Calculated c-axis phonon-limited resistivity at 300 K and mean nearest-neighbour distance of crystals of two elements

The c-axis phonon-limited resistivity at 300 K and mean nearest-neighbour distance in this table belong to 20 crystals of two elements and result from calculations with r2SCAN in the unnamed code.

```
crystal,c-axis phonon-limited resistivity at 300 K (μΩ cm),mean nearest-neighbour distance (Å)
Li3In2 (R-3m),16,2.85
In3Au2 (P-3m1),18,2.81
PdPt2 (I4/mmm),11,2.77
AlAg (P3m1),9,2.75
Ta3Pd2 (I4/mmm),42,2.74
PdSn (NiAs type),19,2.74
Pt3Ru (P4/mmm),13,2.71
Ru3Mo (Cu3Au type),12,2.70
TaSi2 (I4/mmm),12,2.67
ScCu2 (I4/mmm),15,2.66
IrRu3 (P6_3/mmc),6,2.65
Al3Cu (P4/mmm),5,2.64
NiW (P4/mmm),19,2.64
CuIr (WC type),38,2.64
Al5Ir (I4/mcm),62,2.56
V2Al (I4/mmm),113,2.56
Cu2Pd (I4/mmm),2,2.50
NiCu3 (I4/mmm),2,2.50
Zr2C (R-3m),45,2.30
ReB2 (P6_3/mmc),3,1.96
```

The mean c-axis phonon-limited resistivity at 300 K is 47 μΩ cm for the 4 crystals that contain aluminium and 17 μΩ cm for the rest. In this table the mean nearest-neighbour distance does not follow the c-axis phonon-limited resistivity at 300 K in any clear way.